### Films with (110) faces compared by minimum direct gap, electron affinity and ionisation energy

We calculate the minimum direct gap, electron affinity and ionisation energy of 12 films with (110) faces with RPBE in GPAW and collect the values in the table below. We take the crystal structures from an earlier relaxation with PBE.

```
crystal        crystal structure                     film  minimum direct gap (eV)  electron affinity (eV)  ionisation energy (eV)
SiCO4(110)                C222_1                    9.0 Å                      4.9                   3.544                     8.4
SiGeO4(110)               C222_1                   15.2 Å                      4.3                   3.606                     7.8
BeS(110)             zinc blende                   15.5 Å                      4.6                   2.013                     6.4
BN(110)              zinc blende                    3.8 Å                      0.7                   5.573                     6.1
ZnS(110)             zinc blende                    5.8 Å                      2.6                   3.420                     6.0
Mg5Zn2O7(110)                  –  10 Å, Zn at the surface                      1.3                   4.270                     5.5
ZrSnSe4(110)                Imma                    5.4 Å                      0.8                   4.696                     5.4
HgSe(110)            zinc blende                    4.4 Å                      1.3                   3.873                     5.2
CsKF2(110)                P4/mmm                    8.8 Å                      4.2                   0.852                     5.1
SiSn(110)            zinc blende          4.3 Å, H-capped                      2.1                   2.802                     4.9
NaAgO(110)          half-Heusler                    4.0 Å                      1.5                   3.844                     4.6
Si(110)                     Ia-3         11.8 Å, H-capped                      0.2                   4.121                     4.3
```

Crystals with a larger minimum direct gap mostly have a smaller electron affinity. Compare SiCO4(110) with CsKF2(110): SiCO4(110) has the larger minimum direct gap (4.9 eV versus 4.2 eV) but the larger electron affinity (3.544 eV versus 0.852 eV). Likewise, SiGeO4(110) shows a larger minimum direct gap than SiSn(110) (4.3 eV versus 2.1 eV) and still has an electron affinity (3.606 eV) that is larger than that of SiSn(110) (2.802 eV). Si(110) shows the smallest minimum direct gap, 0.2 eV, and SiCO4(110) the largest, 4.9 eV.